Comparing crystals that contain indium by volume per atom, density and formation energy

The table brings together 7 crystals that contain indium and their volume per atom, density and formation energy, every figure the result of a calculation with PBE, run in Quantum ESPRESSO.

| crystal | structure | volume per atom (Å³) | density (g/cm³) | formation energy (eV/atom) |
|---|---|---|---|---|
| GaIn3N4 | P3m1 | 14.9 | 6.5 | -0.001 |
| Sc5In2N7 | R-3m | 11.9 | 5.5 | -1.274 |
| LiInNi2F8 | I422 | 11.5 | 4.7 | -2.087 |
| ScAl2InN4 | Cmmm | 10.6 | 5.3 | -0.779 |
| InSb | P4/mmm | 29.6 | 6.6 | 0.063 |
| InCuAu2 | Pmmm | 17.5 | 13.6 | -0.080 |
| ScAlInN3 | Imm2 | 11.1 | 5.7 | -0.810 |

- On the whole, crystals with a higher formation energy also have a higher density, though the rule is not strict.
- The trend is not without exceptions. The formation energy of GaIn3N4 is higher than that of InCuAu2, -0.001 eV/atom compared with -0.080 eV/atom, but the density of GaIn3N4 is lower: 6.5 g/cm³ against 13.6 g/cm³.
- Of all the crystals here, InSb has the highest formation energy, at 0.063 eV/atom, and LiInNi2F8 the lowest formation energy, at -2.087 eV/atom.